## Maximum atomic spin moment and band gap on the k-point mesh of crystals that contain silver from calculation

For 7 crystals that contain silver, the maximum atomic spin moment and band gap on the k-point mesh were calculated with PBE+U using VASP 6.6.1 and are given below. A gap below 0.1 eV counts as zero.

```
crystal	structure	max. spin moment of an atom (μB)	gap on the k-point mesh (eV)
Cs2VAgO4	Cmc2_1	0.0	2.59
V2TlAgO6	C2/c	0.0	2.08
Ni3AgF7	Imma	1.9	2.54
VCdAg2F7	Imma	1.9	1.29
Ba2V2AgO6	I4/mmm	2.0	0.00
CrCdAgF6	P-31c	2.9	1.87
VMnAgO5	Pmn2_1	3.7	0.00
```

In general, the maximum atomic spin moment is smaller where the band gap on the k-point mesh is larger. The tendency fails for Ni3AgF7 and V2TlAgO6. Although Ni3AgF7 has the larger band gap on the k-point mesh, 2.54 eV against 2.08 eV, its maximum atomic spin moment of 1.9 μB is larger than the 0.0 μB of V2TlAgO6. Although the band gap on the k-point mesh of Cs2VAgO4 (2.59 eV) is close to that of Ni3AgF7 (2.54 eV), their maximum atomic spin moment differs clearly: 0.0 μB against 1.9 μB.